The following table contains the elastic constant C33, bulk modulus and minimum direct gap of 10 crystals that contain tantalum. All values are calculated, using PBE in the unnamed code.

| crystal | structure | C33 (GPa) | bulk modulus (GPa) | minimum direct gap (eV) |
|---|---|---|---|---|
| TaAgS3 | R3c | 87.1 | 68.2 | 1.0 |
| TaNbAg2O6 | P4/m | 410.6 | 166.4 | 1.4 |
| Ba2TaAlO6 | P4/mmm | 209.3 | 155.4 | 1.4 |
| Li2TaVO6 | R-3 | 281.8 | 149.2 | 1.6 |
| Li2TaNbO6 | R-3 | 275.0 | 141.8 | 3.0 |
| Li2TaAsO6 | R-3 | 294.0 | 161.3 | 3.1 |
| Li2TaSbO6 | R-3 | 274.4 | 147.2 | 3.3 |
| LiTaO3 | R3c | 256.3 | 120.5 | 3.8 |
| Sr3LiTaO6 | R-3c | 174.9 | 91.0 | 3.9 |
| Li2TaPO6 | R-3 | 313.6 | 183.0 | 3.9 |

The elastic constant C33 ranges from 87.1 GPa for TaAgS3 to 410.6 GPa for TaNbAg2O6. On the whole, the bulk modulus is higher where the elastic constant C33 is higher, though the tendency is not strict. The tendency does not hold for Li2TaNbO6 and Ba2TaAlO6. Although the elastic constant C33 of Li2TaNbO6 is higher (275.0 GPa, compared with 209.3 GPa), its bulk modulus of 141.8 GPa is lower than the 155.4 GPa of Ba2TaAlO6. The elastic constant C33 decreases monotonically in the series Li2TaPO6 313.6 GPa, Li2TaAsO6 294.0 GPa, Li2TaSbO6 274.4 GPa, in which one element descends through its group.